**Table: work function and density of states near the Fermi level for films that contain silicon**

For 10 films that contain silicon I calculated the work function and density of states near the Fermi level with PBEsol, using the unnamed plane-wave code, and the following table sets out the results.

```
crystal,crystal structure,film,work function (eV),DOS within 0.2 eV of the Fermi level (states/eV per atom)
Si2GeC(11-20),P3m1,3.4 Å,4.5,0.112
NiSi2(100),I4/mcm,5.5 Å,4.8,0.281
TaSi2(11-20),P6_222,8.7 Å,4.2,0.329
WSiC2(11-20),R3m,7.7 Å,4.7,0.407
CoSi2(111),fluorite,18.4 Å,5.1,0.477
ZrTiSi2Ge2(100),C2,10.9 Å,4.1,0.494
Zr2SiGe(010),Pmn2_1,14.0 Å,2.7,0.509
TiSiGe(110),F222,4.2 Å,3.9,0.509
ThCo2Si2(100),I4/mmm,8.0 Å,4.1,0.572
BaSi(100),Cmcm,12.3 Å,3.0,0.674
```

The work function ranges from 2.7 eV for Zr2SiGe(010) up to 5.1 eV for CoSi2(111). If I compare two crystals from the table, the one with the higher density of states near the Fermi level more often than not has the smaller work function. I would point to CoSi2(111) and Si2GeC(11-20) as a case that goes against this. Although CoSi2(111) has the higher density of states near the Fermi level (0.477 states/eV per atom, compared with 0.112 states/eV per atom), its work function (5.1 eV) is larger than that of Si2GeC(11-20) (4.5 eV).